**Computed maximum atomic spin moment, maximum gap near the Fermi level and change in volume per atom for point defects in crystals that contain hafnium**

The table lists the maximum atomic spin moment, maximum gap near the Fermi level and change in volume per atom of 9 point defects in crystals that contain hafnium, calculated with r2SCAN in VASP 6.6.1.

| crystal | crystal structure | defect | max. spin moment of an atom (μB) | max. gap near the Fermi level (eV) | change in volume (%) |
|---|---|---|---|---|---|
| ZrHfO4 | I4_1/a | Y-doped, cell of 24 atoms | 0.12 | 4.667 | 2.6 |
| Hf2SiGeO8 | I-4 | In-doped, cell of 24 atoms | 0.09 | 4.664 | 1.9 |
| Zr3HfO8 | Amm2 | Y-doped, cell of 24 atoms | 0.11 | 4.638 | 2.1 |
| HfO2 | P2_1/c | N-doped, cell of 24 atoms | 0.50 | 3.099 | 1.0 |
| HfS2 | I-42d | 10% Al | 0.12 | 2.441 | -2.6 |
| HfSiO4 | I4_1/amd | Mn-doped, cell of 36 atoms | 3.55 | 2.236 | -1.0 |
| HfSiC2 | P3m1 | 5.56% P | 0.17 | 1.403 | 2.9 |
| Ba2HfTiO6 | Fm-3m | Fe-doped, cell of 40 atoms | 3.58 | 0.668 | -1.6 |
| Hf2SN2 | P-3m1 | V-doped, cell of 30 atoms | 1.05 | 0.397 | -1.2 |

A larger maximum atomic spin moment tends to go with a smaller maximum gap near the Fermi level in this table. Y-doped ZrHfO4 departs from this tendency: its maximum atomic spin moment is larger than that of Y-doped Zr3HfO8 (0.12 μB against 0.11 μB), yet its maximum gap near the Fermi level is larger (4.667 eV against 4.638 eV). Of all entries, Y-doped ZrHfO4 reaches the largest maximum gap near the Fermi level (4.667 eV), while V-doped Hf2SN2 shows the smallest (0.397 eV).